Each row holds one of 8 crystals of three elements. The columns give the mean nearest-neighbour distance and formation energy, calculated with AM05+SOC in VASP.

```json
[
  {"crystal": "HfPtSi", "structure": "half-Heusler", "mean nearest-neighbour distance (Å)": 2.608, "formation energy (eV/atom)": -1.0344},
  {"crystal": "MgAgSn", "structure": "half-Heusler", "mean nearest-neighbour distance (Å)": 2.792, "formation energy (eV/atom)": -0.1669},
  {"crystal": "MgZnSn", "structure": "half-Heusler", "mean nearest-neighbour distance (Å)": 2.756, "formation energy (eV/atom)": -0.0923},
  {"crystal": "Al2PtRu", "structure": "P4/mmm", "mean nearest-neighbour distance (Å)": 2.598, "formation energy (eV/atom)": -0.9054},
  {"crystal": "Al2PtMo", "structure": "P4/mmm", "mean nearest-neighbour distance (Å)": 2.663, "formation energy (eV/atom)": -0.5483},
  {"crystal": "MgAuSn", "structure": "half-Heusler", "mean nearest-neighbour distance (Å)": 2.774, "formation energy (eV/atom)": -0.4535},
  {"crystal": "MgCuSn", "structure": "half-Heusler", "mean nearest-neighbour distance (Å)": 2.667, "formation energy (eV/atom)": -0.1673},
  {"crystal": "Al2PtW", "structure": "P4/mmm", "mean nearest-neighbour distance (Å)": 2.657, "formation energy (eV/atom)": -0.3946}
]
```

The mean nearest-neighbour distance mostly rises with the formation energy. Crystals with a higher formation energy usually show a larger mean nearest-neighbour distance. MgCuSn and MgAuSn form an exception. The formation energy of MgCuSn is -0.1673 eV/atom, against -0.4535 eV/atom for MgAuSn. The mean nearest-neighbour distance of MgCuSn is 2.667 Å, which is smaller than the 2.774 Å of MgAuSn. The mean formation energy is -0.2200 eV/atom for the 4 crystals that contain tin. It is -0.7207 eV/atom for the remaining crystals. In the series MgCuSn -0.1673 eV/atom, MgAgSn -0.1669 eV/atom, MgAuSn -0.4535 eV/atom, only one element changes, moving down its group. The formation energy rises at some steps and falls at others. MgZnSn has the highest formation energy, with -0.0923 eV/atom. HfPtSi has the lowest, with -1.0344 eV/atom.